Below are maximum atomic spin moment and work function of 11 films with (110) faces, all computed with LDA using SIESTA 5.4.2. All crystal structures had been relaxed with PBEsol before these calculations.

```
crystal        crystal structure    film  max. spin moment of an atom (μB)  work function (eV)
TiMnGa2(110)                Pmmm   6.6 Å                             2.874                4.48
Fe2NiPt(110)                Pmmm   6.3 Å                             2.841                5.16
FeCo(110)              CsCl type   8.0 Å                             2.809                4.90
FeCoB(110)                  Fmmm   5.3 Å                             2.797                4.59
KMnFeAs2(110)               Cmme   9.7 Å                             2.796                3.73
Fe2CoNi(110)                Pmmm   8.1 Å                             2.712                4.98
Fe3NiB2(110)                Fmm2   7.2 Å                             2.655                4.58
Fe3Sn(110)                 Fm-3m   8.4 Å                             2.639                4.60
Fe(110)                      bcc  13.8 Å                             2.496                4.91
VPtSi(110)          half-Heusler   4.1 Å                             1.058                4.55
TiCo2Sn(110)             Heusler   6.4 Å                             0.002                4.29
```

No clear link between the maximum atomic spin moment and the work function appears here. Averaged over the 8 crystals that contain iron, the maximum atomic spin moment is 2.718 μB. For the rest it is 1.311 μB.